# Change in volume per atom and distance to the site's neighbours for a set of point defects in crystals that contain oxygen

The table lists the change in volume per atom and distance to the site's neighbours of 19 point defects in crystals that contain oxygen. All values were calculated with r2SCAN in VASP.

\begin{tabular}{lrrrr}
\hline
crystal & crystal structure & defect & change in volume (\%) & mean distance to neighbours (Å) \\
\hline
WO2 & rutile & 12.5\% N & 1.218 & 1.937 \\
Ba6Ni5O15 & R32 & Au-doped, cell of 26 atoms & 3.714 & 2.016 \\
NaNO3 & R-3c & 25\% Ge & 4.628 & 1.719 \\
Sb2O5 & C2/c & As-doped, cell of 28 atoms & -1.860 & 1.912 \\
ScAl3O6 & R3 & 8.33\% N & 1.359 & 2.003 \\
MgO & rock salt & 3.7\% Ga & 1.235 & 2.183 \\
SiGe3O8 & P2/m & 12.5\% Cl & 27.890 & 2.562 \\
La3ScO6 & Amm2 & 16.7\% F & 2.858 & 2.730 \\
LuYTa2O8 & C2 & Hf-doped, cell of 24 atoms & 0.412 & 2.004 \\
ScNbSi2O8 & I-4m2 & Fe-doped, cell of 36 atoms & 1.708 & 1.749 \\
LuVO4 & I4\_1/a & Sn-doped, cell of 24 atoms & -1.100 & 2.277 \\
MnSe2O6 & P2\_1/c & 12.5\% Sb & 0.319 & 1.935 \\
Ta2NbSbO10 & Cm & 10\% N & -1.104 & 2.002 \\
In2O3 & R-3c & Be-doped, cell of 30 atoms & -1.728 & 2.326 \\
Zr3HfO8 & Amm2 & Ti-doped, cell of 24 atoms & -1.999 & 1.879 \\
WO3 & P4/nmm & 25\% Nb & 1.874 & 1.978 \\
SrBi2O6 & P-31m & P-doped, cell of 27 atoms & 6.247 & 2.152 \\
Sr4As2O & I4/mmm & Sb-doped, cell of 35 atoms & 1.324 & 3.450 \\
ScTaO4 & P2/c & Nb-doped, cell of 24 atoms & -0.079 & 2.009 \\
\hline
\end{tabular}

Of all entries, Sb-doped Sr4As2O shows the largest distance to the site's neighbours (3.450 Å). The smallest distance to the site's neighbours belongs to NaNO3 with 25% Ge (1.719 Å). In this set, the distance to the site's neighbours does not follow the change in volume per atom in any clear way.